I have now computed transverse speed of sound, density and elastic constant C44 for 13 crystals of space group Fm-3m with MACE-MPA-0+D3(BJ), running MACE, and the results are collected in the following table.

| crystal | transverse speed of sound (km/s) | density (g/cm³) | C44 (GPa) |
|---|---|---|---|
| BaCaTi2O6 | 4.731 | 5.01 | 116.45 |
| SrTi2SnO6 | 4.316 | 5.48 | 100.07 |
| Na2TaNbO6 | 4.287 | 5.49 | 70.81 |
| BaSrZr2O6 | 4.001 | 5.62 | 75.21 |
| NaLiTa2O6 | 3.945 | 6.55 | 69.56 |
| SrTi2PbO6 | 3.936 | 6.63 | 105.35 |
| BaZr2PbO6 | 3.471 | 6.94 | 69.91 |
| Ba2GdSbO6 | 3.261 | 6.99 | 61.41 |
| Sr2HfGeO6 | 3.882 | 7.00 | 103.88 |
| BaTi2PbO6 | 3.773 | 7.07 | 111.12 |
| RbLiTa2O6 | 4.018 | 7.15 | 91.42 |
| Ba2YbSbO6 | 2.748 | 7.21 | 43.80 |
| Ba2BiSbO6 | 2.853 | 7.23 | 43.47 |

The density ranges from 5.01 g/cm³ for BaCaTi2O6 to 7.23 g/cm³ for Ba2BiSbO6. On the whole, a lower transverse speed of sound is mostly found in the crystals whose density is higher. The trend does not hold for RbLiTa2O6 and BaZr2PbO6. Although the density of RbLiTa2O6 is higher (7.15 g/cm³ compared with 6.94 g/cm³), its transverse speed of sound of 4.018 km/s is higher than the 3.471 km/s of BaZr2PbO6. Among the crystals that contain antimony, 3 in all, the density averages 7.14 g/cm³, against 6.29 g/cm³ for the others. RbLiTa2O6 and Ba2YbSbO6 have nearly the same density (7.15 g/cm³ and 7.21 g/cm³), yet their transverse speed of sound differs clearly, at 4.018 km/s against 2.748 km/s.